Band gap and effective electron mass of crystals of space group Imm2

For 7 crystals of space group Imm2, the band gap and effective electron mass were calculated with PBE. The program used was GPAW 26.7.0. The table below shows the results. Before these calculations, the structures had been relaxed with PBEsol, which is a different method. The column with the mean atomic mass was not calculated. It is obtained from the formula of each crystal.

```
crystal,band gap (eV),mean atomic mass (u),electron mass (mₑ)
Si2SnC3,1.05,35.15,0.282
AlGa2In2N5,0.96,46.61,0.126
BaTi2SnO6,1.39,44.78,0.899
LaLuAl2O6,4.47,46.38,0.880
Al2Ga3As5,1.06,63.77,0.068
GaB2Sb2As,0.39,68.30,0.302
Ga2InAs2P,0.39,72.51,0.036
```

For AlGa2In2N5 and LaLuAl2O6, the mean atomic mass is 46.61 u and 46.38 u, respectively, which is nearly the same. The band gap is 0.96 eV and 4.47 eV, which is clearly different. In general, the band gap is smaller where the mean atomic mass is higher, although there are exceptions.

LaLuAl2O6 and Si2SnC3 do not follow this tendency. LaLuAl2O6 has the higher mean atomic mass (46.38 u against 35.15 u), but its band gap is larger (4.47 eV against 1.05 eV). The mean band gap is 0.70 eV for the 4 crystals that contain gallium and 2.30 eV for the crystals that do not.